Computed density, lattice parameter a and band gap of crystals of space group C2 that contain oxygen

For 6 crystals of space group C2 that contain oxygen, the density, lattice parameter a and band gap listed in the table are results of calculations carried out with GPAW 26.7.0 at the r2SCAN level. The mean atomic mass given in the table is not a calculated result but follows directly from the chemical formula.

```
crystal     density (g/cm³)  a (Å)  mean atomic mass (u)  band gap (eV)
Si2GePbO8              4.31   6.96                    39            2.6
TiSi2O6                2.59   9.31                    22            4.8
HfSi2O6                4.00   9.84                    37            5.8
ZrSi2O6                2.93   9.90                    27            5.9
BaSr2Sn3O6             5.97   9.93                    64            0.4
TiGe4SnO12             4.52  10.06                    36            3.8
```

In most of these crystals a higher density is matched by a higher mean atomic mass, although this holds as a tendency rather than a rule. One departure from the trend concerns TiGe4SnO12 and Si2GePbO8. Although the density of TiGe4SnO12 is higher, at 4.52 g/cm³ compared with 4.31 g/cm³, its mean atomic mass is lower, 36 u against 39 u. Since density is the mean atomic mass divided by the volume per atom, the lower density of Si2GePbO8 relative to TiGe4SnO12 despite its heavier atoms is accounted for by their larger volume per atom, 14.9 Å³ against 13.2 Å³. TiSi2O6 has the lowest density in the table, 2.59 g/cm³, whereas that of BaSr2Sn3O6, 5.97 g/cm³, is the highest. The density climbs at each step through TiSi2O6 2.59 g/cm³, ZrSi2O6 2.93 g/cm³, HfSi2O6 4.00 g/cm³, a series in which only one element moves down its group.